Using VASP, I obtained the surface energy, net spin moment per atom, density of states near the Fermi level and work function of 6 films with (010) faces at the PBE level. These calculated values are listed in the table.

| crystal | crystal structure | film | surface energy (J/m²) | net moment per atom (μB) | DOS within 0.2 eV of the Fermi level (states/eV per atom) | work function (eV) |
|---|---|---|---|---|---|---|
| CoNiCu(010) | Imm2 | 7.2 Å | 2.00 | 0.8 | 1.24 | 4.72 |
| VNi2(010) | Immm | 5.3 Å | 2.83 | 0.3 | 1.47 | 4.49 |
| FeCo(010) | Cmme | 6.0 Å | 2.26 | 2.2 | 1.00 | 4.83 |
| MgCu2O3(010) | Pmmn | 19.0 Å | 1.18 | 0.1 | 0.38 | 5.47 |
| VWO4(010) | Cmmm | 3.4 Å | 0.79 | 0.4 | 0.70 | 4.84 |
| FeNi(010) | P4/mmm | 7.2 Å | 2.24 | 1.7 | 1.25 | 4.50 |

Without exception, the crystal ranked highest in density of states near the Fermi level ranks lowest in work function, and so on down the list. I find a mean density of states near the Fermi level of 1.32 states/eV per atom for the 3 crystals that contain nickel, and of 0.69 states/eV per atom for the rest. I find the highest density of states near the Fermi level for VNi2(010) (1.47 states/eV per atom) and the lowest density of states near the Fermi level for MgCu2O3(010) (0.38 states/eV per atom).